Calculated change in volume per atom and distance to the site's neighbours of arsenic-doped crystals

The table below listed the change in volume per atom and distance to the site's neighbours of 13 arsenic-doped crystals, all calculated with PBEsol in VASP.

| crystal | crystal structure | defect | change in volume (%) | mean distance to neighbours (Å) |
|---|---|---|---|---|
| Cd3TeSe2 | P3m1 | As-doped, cell of 24 atoms | −2.1 | 2.5823 |
| Se | P3_221 | As-doped, cell of 27 atoms | −1.1 | 2.5077 |
| Si3Ge2Sn | P3m1 | As-doped, +1% biaxial strain in the (0001) plane, cell of 24 atoms | −0.5 | 2.4823 |
| Si4Ge | R-3m | As-doped, cell of 30 atoms | −0.4 | 2.4206 |
| PdSe2 | Pa-3 | As-doped, cell of 24 atoms | −0.4 | 2.5081 |
| CoGe | P2_13 | As-doped, cell of 32 atoms | 0.2 | 2.6292 |
| HgS | zinc blende | As-doped, cell of 32 atoms | 0.4 | 2.5384 |
| Mg4TeSeS2 | Imma | As-doped, cell of 32 atoms | 0.7 | 2.7625 |
| Cd2SeS | R-3m | As-doped, cell of 28 atoms | 0.8 | 2.7500 |
| Li3NbS4 | P-43m | As-doped, cell of 32 atoms | 0.8 | 2.6752 |
| PtS | P4_2/mmc | As-doped, −1% biaxial strain in the (001) plane, cell of 32 atoms | 0.9 | 2.3708 |
| Si2N2O | Cmc2_1 | As-doped, cell of 30 atoms | 2.5 | 2.2852 |
| Ba3Zr2O7 | I4/mmm | As-doped, cell of 24 atoms | 7.9 | 2.5608 |

We found no clear connection between change in volume per atom and distance to the site's neighbours among these crystals. At one end of the range stood As-doped Mg4TeSeS2, with a distance to the site's neighbours of 2.7625 Å, the largest distance to the site's neighbours in the table. At the other end stood As-doped Si2N2O, with 2.2852 Å.